Calculated density and volume per atom for crystals that contain sulfur

The 10 crystals that contain sulfur in this table are compared by density and volume per atom. The calculations used LDA and were run in VASP 6.6.1.

| crystal | density (g/cm³) | volume per atom (Å³) |
|---|---|---|
| LiGaSeS (P2/c) | 4.60 | 16.931 |
| GaS (P6_3/mmc) | 4.09 | 20.637 |
| Mg2Pb3SeS4 (Imm2) | 6.43 | 22.644 |
| Zn2AlAgS2O2 (Fmm2) | 4.95 | 15.158 |
| ZrHf3S8 (C2/m) | 5.84 | 20.912 |
| SnSeS (C2/m) | 5.45 | 23.340 |
| Ga2CdS4 (I-4) | 4.22 | 21.361 |
| Ta3VS10 (Pm) | 4.81 | 22.550 |
| Ge3SnSe2S6 (R-3m) | 4.68 | 20.332 |
| CeSO (half-Heusler) | 5.87 | 17.756 |

SnSeS has the largest volume per atom in the table (23.340 Å³). The smallest volume per atom is found for Zn2AlAgS2O2 (15.158 Å³). The table shows no clear relation between density and volume per atom. Density equals mean atomic mass over volume per atom. The factor 1.6605 converts u/Å³ into g/cm³. Compare LiGaSeS and Ge3SnSe2S6. Their densities, 4.60 g/cm³ and 4.68 g/cm³, are close, while their volumes per atom, 16.931 Å³ and 20.332 Å³, differ markedly.